# Computed volume per atom and density for a set of crystals of space group P-3m1

For 12 crystals of space group P-3m1, the volume per atom and density were calculated with PBE using the unnamed plane-wave code, and the results are collected in the table below. The mean atomic mass column is taken from the formula rather than from the calculations.

```
crystal	volume per atom (Å³)	density (g/cm³)	mean atomic mass (u)
RbW2	25.1	10.0	151
AlNi5	11.4	7.8	53
ZnCd2O3	12.4	7.6	56
Hg2S3	21.9	7.5	99
Cd4SnO2	21.7	6.6	86
MgCd2Se3	22.7	5.9	81
Sb2Se5	30.6	4.9	91
Al2As3	19.3	4.8	56
Sc7As	24.6	3.3	49
BeC2	6.5	2.8	11
Na6HF5	13.1	2.5	19
Si3F2	24.0	1.7	24
```

RbW2 tops the table for density with 10.0 g/cm³, while Si3F2 comes last with 1.7 g/cm³. On the whole, the density tends to rise with the mean atomic mass. The tendency does not hold for Sb2Se5 and AlNi5. The mean atomic mass is 91 u for Sb2Se5 and 53 u for AlNi5, while the density is 4.9 g/cm³ and 7.8 g/cm³ respectively, so the density of Sb2Se5 is lower. Although the atoms of Sb2Se5 are heavier than those of AlNi5, Sb2Se5 has the lower density, because its volume per atom of 30.6 Å³ exceeds the 11.4 Å³ of AlNi5.

Slightly larger volumes than measured are usual for PBE, and the densities are correspondingly a little too low.